The following values of change in volume per atom and distance to the site's neighbours were obtained from PBEsol calculations in GPAW 26.7.0 for 7 point defects in crystals that contain silicon.

| crystal | crystal structure | defect | change in volume (%) | mean distance to neighbours (Å) |
|---|---|---|---|---|
| CoSi | P2_13 | Sn-doped, cell of 32 atoms | 2.72 | 2.6230 |
| Si4GeC | P3m1 | Bi-doped, −2% biaxial strain in the (0001) plane, cell of 24 atoms | 2.05 | 2.6064 |
| Si5Ge2Sn | P3m1 | Sb-doped, cell of 32 atoms | 1.58 | 2.5979 |
| Si3GeC2 | Imm2 | 10% B | 1.51 | 1.9793 |
| SiGe | P3m1 | Al-doped, cell of 48 atoms | 0.45 | 2.4557 |
| LaRhSi3 | I4mm | 20% Pd | 0.33 | 2.4254 |
| Si9Ge5 | R3m | As-doped, cell of 42 atoms | -0.11 | 2.4295 |

In most cases, the crystals with a larger distance to the site's neighbours are also those with a larger change in volume per atom. One exception concerns As-doped Si9Ge5 and Si3GeC2 with 10% B. The distance to the site's neighbours is larger for As-doped Si9Ge5 (2.4295 Å) than for Si3GeC2 with 10% B (1.9793 Å), while the change in volume per atom of As-doped Si9Ge5, at -0.11 %, is smaller than that of Si3GeC2 with 10% B, at 1.51 %. For Sn-doped CoSi and Sb-doped Si5Ge2Sn, the distance to the site's neighbours is nearly equal (2.6230 Å and 2.5979 Å), while the change in volume per atom differs markedly (2.72 % and 1.58 %).